The following table gives calculated values for the formation energy, density and mean nearest-neighbour distance of 6 crystals that contain thorium. All values come from PBEsol calculations performed in the unnamed code.

| crystal | formation energy (eV/atom) | density (g/cm³) | mean nearest-neighbour distance (Å) |
|---|---|---|---|
| ThAl4Co (Cmcm) | −0.50 | 6.27 | 2.5650 |
| ThP2 (Pnma) | −1.14 | 7.73 | 2.7305 |
| ThZn4Co (Cmcm) | −0.16 | 9.13 | 2.5428 |
| ThAgPO (P4/nmm) | −1.95 | 9.58 | 2.5011 |
| ThPb (CsCl type) | −0.22 | 12.49 | 3.3601 |
| ThAu2Ge2 (P4/nmm) | −0.52 | 12.73 | 2.6838 |

At the upper end of the range of densities stands ThAu2Ge2 with 12.73 g/cm³, and at the lower end ThAl4Co with 6.27 g/cm³. No clear relation between the mean nearest-neighbour distance and the density appears in this table. For ThAl4Co the mean nearest-neighbour distance is 2.5650 Å and for ThZn4Co it is 2.5428 Å, nearly the same value, but the density is 6.27 g/cm³ for the former and 9.13 g/cm³ for the latter.